Results for crystals of space group P2/c that contain oxygen: maximum atomic spin moment and formation energy

We computed maximum atomic spin moment and formation energy with PBE+U in VASP for 11 crystals of space group P2/c that contain oxygen, and the table gives the results.

| crystal | max. spin moment of an atom (μB) | formation energy (eV/atom) |
|---|---|---|
| CsV2CoO7 | 0.0 | -2.111 |
| Ca2VNi3O8 | 1.7 | -2.090 |
| V3Ag2BiO8 | 1.9 | -1.820 |
| VCoAg2O4 | 2.7 | -1.396 |
| NaCoW2O8 | 3.1 | -2.002 |
| CsV2MnO7 | 3.9 | -2.283 |
| Li2Mn3GaO8 | 3.9 | -2.123 |
| KV2FeO7 | 4.3 | -2.212 |
| RbV2FeO7 | 4.3 | -2.213 |
| NaV2FeO7 | 4.3 | -2.174 |
| CsV2FeO7 | 4.3 | -2.213 |

The formation energy runs from -2.283 eV/atom for CsV2MnO7 up to -1.396 eV/atom for VCoAg2O4. There is a clear tendency in the table for a higher formation energy to come with a smaller maximum atomic spin moment. Look at VCoAg2O4 and CsV2CoO7 to see that the rule is not strict: VCoAg2O4 has a higher formation energy (-1.396 eV/atom against -2.111 eV/atom), but a larger maximum atomic spin moment (2.7 μB against 0.0 μB).